For 11 films that contain oxygen, the surface energy and mean nearest-neighbour distance were calculated with rigid-ion Morse, using LAMMPS, and are collected in the table.

```
crystal         crystal structure    film  surface energy (J/m²)  mean nearest-neighbour distance (Å)
Al2O3(0001)                  R-3c  10.9 Å                  2.736                                 1.76
SiO2(0001)                 P3_221   9.2 Å                  2.585                                 1.55
Mg2ZnO3(10-10)              P-3m1   5.2 Å                  2.554                                 1.94
SnO2(100)                  rutile  12.1 Å                  2.200                                 2.01
GeSnO4(100)                  Cmmm  13.1 Å                  2.103                                 1.89
SiGeO4(100)               P-42_1m   8.5 Å                  1.864                                 1.69
ZrTiO4(100)                 I-4m2   3.9 Å                  1.691                                 1.90
ZrO2(001)                I4_1/amd   8.1 Å                  1.690                                 2.09
Sr2TiSnO6(100)             P4/mbm   8.5 Å                  1.636                                 2.04
Gd2O3(0001)                  R-3c  10.1 Å                  1.270                                 2.20
Mg3Zn2O5(010)                Immm   4.2 Å                  1.054                                 2.10
```

Al2O3(0001) shows the highest surface energy of the table and Mg3Zn2O5(010) the lowest. In general, the mean nearest-neighbour distance is smaller where the surface energy is higher. Not all crystals follow this pattern. For Mg2ZnO3(10-10), the surface energy is 2.554 J/m² and thus higher than the 1.864 J/m² of SiGeO4(100), while the mean nearest-neighbour distance of Mg2ZnO3(10-10) (1.94 Å) is larger than that of SiGeO4(100) (1.69 Å). A further exception is given by SnO2(100) and ZrTiO4(100): the surface energy of SnO2(100) is higher (2.200 J/m² against 1.691 J/m²), yet its mean nearest-neighbour distance is larger (2.01 Å against 1.90 Å). The crystals SiO2(0001) and Mg2ZnO3(10-10) have nearly the same surface energy (2.585 J/m² and 2.554 J/m²) but clearly different values of mean nearest-neighbour distance (1.55 Å and 1.94 Å).